The table gives calculated defect formation energy and outward shift of the neighbours for 18 point defects in crystals that contain molybdenum. The calculations were done in SevenNet 0.13.0 at the SevenNet-0 level.

| crystal | crystal structure | defect | defect formation energy (eV) | mean outward shift of neighbours (Å) |
|---|---|---|---|---|
| KAgMo2C2 | P-6m2 | C vacancy, cell of 23 atoms | 0.95 | 0.247 |
| MoTe2 | – | Te vacancy, sheet, cell of 35 atoms | 2.03 | 0.078 |
| Nb3MoN4 | Pmm2 | Nb vacancy (site 3 of 3), cell of 31 atoms | 2.00 | 0.072 |
| Co4WMo | F-43m | Mo-on-Co antisite, cell of 24 atoms | 0.01 | 0.054 |
| WMo2C3 | P-6m2 | W vacancy, cell of 23 atoms | 3.54 | 0.032 |
| CrMoC2 | P6_3/mmc | Cr vacancy, cell of 31 atoms | 3.16 | 0.017 |
| AlPtMo6 | Pm-3 | Pt-on-Al antisite, cell of 32 atoms | 0.34 | 0.001 |
| Al2WMo5 | P-4m2 | Mo-on-Al antisite, cell of 32 atoms | 0.76 | -0.003 |
| OsMo3 | Pm-3n | Os vacancy, cell of 31 atoms | 1.81 | -0.004 |
| WMo3N4 | P-3m1 | W vacancy, cell of 31 atoms | 0.57 | -0.008 |
| MoN | P6_3/mmc | Mo vacancy (site 2 of 2), cell of 31 atoms | 1.02 | -0.020 |
| WMoN2 | P6_3/mmc | N vacancy, cell of 31 atoms | 1.16 | -0.036 |
| Al10WMo | P312 | Al vacancy (site 3 of 5), cell of 47 atoms | 0.88 | -0.038 |
| TaWMo4P6 | Pmm2 | P vacancy (site 2 of 4), cell of 23 atoms | 2.28 | -0.039 |
| IrMo | R-3m | Ir vacancy, cell of 31 atoms | 3.10 | -0.043 |
| TaMo | Cmmm | Mo vacancy, cell of 31 atoms | 2.20 | -0.079 |
| NbCr2MoN2 | P4mm | N vacancy (next to 1 Cr, 4 Mo and 1 Nb), cell of 23 atoms | 1.12 | -0.133 |
| MoSiC2 | R3m | C-on-Mo antisite, cell of 28 atoms | 2.68 | -0.160 |

The outward shift of the neighbours ranges from -0.160 Å for the C-on-Mo antisite in MoSiC2 up to 0.247 Å for the C vacancy in KAgMo2C2. We looked for a link between the defect formation energy and the outward shift of the neighbours, but in this table there is no clear one.

The defects are neutral, and their energies refer to atoms exchanged with the pure elements.